This report covers 8 crystals with the rock-salt structure. Their bulk modulus and mean nearest-neighbour distance were obtained from WC calculations carried out with SIESTA. The mean atomic mass is included for reference and is simply worked out from the formula of each crystal.

```
crystal  bulk modulus (GPa)  mean nearest-neighbour distance (Å)  mean atomic mass (u)
ZrC                  234.85                               2.3405                    52
LuN                  169.62                               2.3561                    94
ScS                  115.08                               2.5761                    39
NbC                  320.60                               2.2323                    52
TiC                  267.63                               2.1533                    30
LaS                   91.26                               2.9174                    85
SiC                  244.40                               2.0289                    20
HfC                  255.09                               2.3067                    95
```

Sorted from the largest mean nearest-neighbour distance to the smallest mean nearest-neighbour distance, the list starts with LaS at 2.9174 Å and ends with SiC at 2.0289 Å. Most crystals with a larger mean nearest-neighbour distance show a lower bulk modulus, but this holds as a tendency rather than a rule. An example that breaks the trend is NbC, which has a larger mean nearest-neighbour distance than SiC (2.2323 Å and 2.0289 Å) but a bulk modulus that is higher (320.60 GPa and 244.40 GPa).